We begin with a table of 15 point defects in crystals that contain tungsten, giving the maximum shift of a host atom, defect formation energy and outward shift of the neighbours of each as calculated with MACE-MPA-0+D3(BJ) in the program MACE.

```
crystal	crystal structure	defect	max. shift of a host atom (Å)	defect formation energy (eV)	mean outward shift of neighbours (Å)
WMoSe3S	P3m1	Se-on-S antisite, cell of 24 atoms	0.09	0.46	-0.1
WMoSeS3	P3m1	Se-on-Mo antisite (next to 6 S), cell of 36 atoms	0.22	5.12	0.1
WSeS	–	Se vacancy, sheet, cell of 35 atoms	0.18	2.37	0.0
W3MoS8	Imm2	W vacancy (site 1 of 2), cell of 23 atoms	0.14	5.20	-0.1
W3MoSe8	P-6m2	Se vacancy (site 2 of 4), cell of 35 atoms	0.05	3.06	0.0
W3MoSe4S4	Cm	Se vacancy (site 4 of 4), cell of 23 atoms	0.09	2.69	-0.1
W2TeS3	P3m1	S vacancy (site 3 of 3), cell of 23 atoms	0.04	3.61	0.0
WSe2	P6_3/mmc	Se-on-W antisite, +1% biaxial strain in the (0001) plane, cell of 24 atoms	0.20	1.61	0.1
WMo3Te2Se3S3	Pm	Se vacancy (site 3 of 3), cell of 23 atoms	0.13	2.89	0.0
WMoTe2S2	P3m1	Mo vacancy (next to 6 S), cell of 35 atoms	0.26	4.57	0.0
W2Se3S	P3m1	Se vacancy (site 2 of 3), cell of 23 atoms	0.09	2.81	-0.1
WMo3S8	Pmm2	S vacancy (site 1 of 4), cell of 23 atoms	0.08	3.18	0.0
WS2	P6_3/mmc	W vacancy, cell of 23 atoms	0.09	4.76	-0.1
W4TeSe7	Pm	Te-on-Se antisite (site 7 of 7), cell of 24 atoms	0.06	0.83	0.0
WMoS4	P-6m2	S vacancy (next to 3 Mo), cell of 23 atoms	0.08	2.98	0.0
```

Knowing the outward shift of the neighbours of a crystal in this table tells us little about its maximum shift of a host atom. At one end of the range of maximum shifts of a host atom stands the Mo vacancy in WMoTe2S2, with 0.26 Å. At the other end is the S vacancy in W2TeS3, with 0.04 Å.